Crystals of three elements: band gaps

This table gives the band gaps of 8 crystals of three elements. The figures were calculated, using PBE+D3(BJ) within VASP. Note for reference: the atomic positions and cells were relaxed with PBE before these calculations were run. We include the mean atomic mass for comparison, but it is derived from the formula rather than from the calculations.

| crystal | structure | mean atomic mass (u) | band gap (eV) |
|---|---|---|---|
| InCu2Ag | P3m1 | 87.4 | 0.0 |
| Sn3PbO8 | Cmmm | 57.6 | 0.0 |
| In5AsP4 | Imm2 | 77.3 | 0.2 |
| Cu7AuO4 | C2/m | 58.8 | 0.3 |
| Ga2HgS4 | I-4 | 66.9 | 1.5 |
| Al2InP3 | Cmc2_1 | 43.6 | 1.8 |
| AlBiO3 | R3c | 56.8 | 2.9 |
| SrMgF4 | Cmc2_1 | 31.3 | 6.7 |

The mean atomic mass hardly separates Sn3PbO8 (57.6 u) from AlBiO3 (56.8 u). The band gap, by contrast, does: 0.0 eV against 2.9 eV. The mean atomic mass and the band gap tend to move in opposite directions: a higher mean atomic mass mostly goes with a smaller band gap. Compare Ga2HgS4 with Sn3PbO8. The mean atomic mass is 66.9 u for Ga2HgS4 and 57.6 u for Sn3PbO8, so Ga2HgS4 has the higher mean atomic mass, but its band gap is larger: 1.5 eV against 0.0 eV.